### Calculated distance to the site's neighbours, change in volume per atom and substitution energy for arsenic-doped crystals that contain carbon

The distance to the site's neighbours, change in volume per atom and substitution energy shown here were calculated for 14 arsenic-doped crystals that contain carbon with SevenNet at the SevenNet-l3i5 level.

```
crystal     crystal structure                                                                defect  mean distance to neighbours (Å)  change in volume (%)  substitution energy (eV)
MgCN2                    R-3m                                            As-doped, cell of 64 atoms                            1.767                  3.74                     3.812
SiC                    P6_3mc                                            As-doped, cell of 48 atoms                            2.249                  2.97                     2.444
SiC3                     P3m1                                            As-doped, cell of 36 atoms                            1.918                  0.98                     1.898
LaCO                     C2/m                                            As-doped, cell of 24 atoms                            1.701                  4.03                     1.703
TiSiC2                   P3m1  As-doped, −1.5% biaxial strain in the (0001) plane, cell of 32 atoms                            2.350                  2.73                     1.438
Si4SnC5                   R3m                                            As-doped, cell of 30 atoms                            2.300                  4.09                     1.405
ZrSiC2                    R3m  As-doped, +3.6% biaxial strain in the (0001) plane, cell of 28 atoms                            2.335                  2.55                     0.501
SnGeSiC                  P3m1                                            As-doped, cell of 36 atoms                            2.047                 -0.55                     0.495
Si14GeC                 P-42m                                            As-doped, cell of 32 atoms                            2.416                  0.79                     0.335
Si6GeC                   P3m1                                            As-doped, cell of 32 atoms                            2.421                 -0.15                     0.058
Si5C                     P3m1                                            As-doped, cell of 24 atoms                            2.386                 -0.14                     0.028
Si7C                       R3                                            As-doped, cell of 32 atoms                            2.110                  0.46                    -0.009
Si3Ge2C                  P3m1                                            As-doped, cell of 24 atoms                            2.411                  0.79                    -0.040
Si6Ge3Sn2C                 P1                                            As-doped, cell of 48 atoms                            2.574                  0.01                    -0.165
```

Crystals with larger distances to the site's neighbours mostly have lower substitution energies. Compare As-doped TiSiC2 and As-doped Si7C. With 2.350 Å, the distance to the site's neighbours of As-doped TiSiC2 is larger than the 2.110 Å of As-doped Si7C, yet its substitution energy, 1.438 eV, is higher than -0.009 eV. The largest distance to the site's neighbours belongs to As-doped Si6Ge3Sn2C with 2.574 Å, the smallest distance to the site's neighbours to As-doped LaCO with 1.701 Å.

The defects are neutral, and their energies are for atoms exchanged with the pure elements.